Point defects in crystals that contain scandium: calculated maximum shift of a host atom and density of states near the Fermi level

We calculated maximum shift of a host atom and density of states near the Fermi level for 6 point defects in crystals that contain scandium. The method was r2SCAN+rVV10, and the program was the unnamed code.

```
crystal    crystal structure                                      defect  max. shift of a host atom (Å)  DOS within 0.4 eV of the Fermi level (states/eV per atom)
Sc2AlSi2              P4/mbm         Si-on-Sc antisite, cell of 30 atoms                           0.07                                                      0.372
LiSc2Co              Heusler         Sc-on-Li antisite, cell of 32 atoms                           0.10                                                      0.632
ThSc3As4               Pm-3m                Sc vacancy, cell of 31 atoms                           0.12                                                      0.175
Sc8N5                   R-3m           Sc interstitial, cell of 53 atoms                           0.33                                                      0.399
Sc7P3                 P6_3mc  Sc vacancy (site 1 of 3), cell of 39 atoms                           0.36                                                      0.869
Ba2ScPbO6              Fm-3m         Sc-on-Ba antisite, cell of 30 atoms                           0.96                                                      0.692
```

- Crystals with a larger maximum shift of a host atom mostly have a higher density of states near the Fermi level as well.
- One exception involves the Sc vacancy in ThSc3As4 and the Si-on-Sc antisite in Sc2AlSi2. Of the two, the Sc vacancy in ThSc3As4 has the larger maximum shift of a host atom, 0.12 Å to 0.07 Å. Its density of states near the Fermi level, at 0.175 states/eV per atom, is lower than the 0.372 states/eV per atom of the Si-on-Sc antisite in Sc2AlSi2.
- The maximum shift of a host atom ranges from 0.07 Å for the Si-on-Sc antisite in Sc2AlSi2 to 0.96 Å for the Sc-on-Ba antisite in Ba2ScPbO6.